Below are SevenNet-0 results for 8 crystals that contain antimony. The calculations were run in SevenNet and give the elastic constant C44, estimated Vickers hardness and maximum zone-centre phonon frequency without LO shift of each crystal.

```
crystal	structure	C44 (GPa)	estimated Vickers hardness (GPa)	max. phonon at Γ, no LO shift (cm⁻¹)
Al2In4Sb5As	P3m1	13	1.95	276
In5SbAs2P2	R3m	13	2.37	307
Ga3InSb2P2	R3m	16	2.86	344
Al2SbAs	P-4m2	28	3.30	316
AlGa4SbAs4	R3m	18	3.40	295
Ga7Sb2P5	R3m	20	3.51	340
Ga5SbAs2P2	R3m	21	3.74	336
Al5SbAs2P2	R3m	27	4.74	398
```

Sorting by estimated Vickers hardness roughly sorts the crystals by elastic constant C44 as well. Where the estimated Vickers hardness is higher, the elastic constant C44 is usually higher. The trend does not hold for Ga7Sb2P5 and Al2SbAs. Ga7Sb2P5 has a higher estimated Vickers hardness than Al2SbAs (3.51 GPa and 3.30 GPa). Its elastic constant C44 of 20 GPa is still lower than the 28 GPa of Al2SbAs. The 3 crystals that contain indium have a mean elastic constant C44 of 14 GPa. For the others, the mean is 23 GPa. The elastic constant C44 drops steadily along Al5SbAs2P2 27 GPa, Ga5SbAs2P2 21 GPa, In5SbAs2P2 13 GPa. Only one element changes, moving down a single group.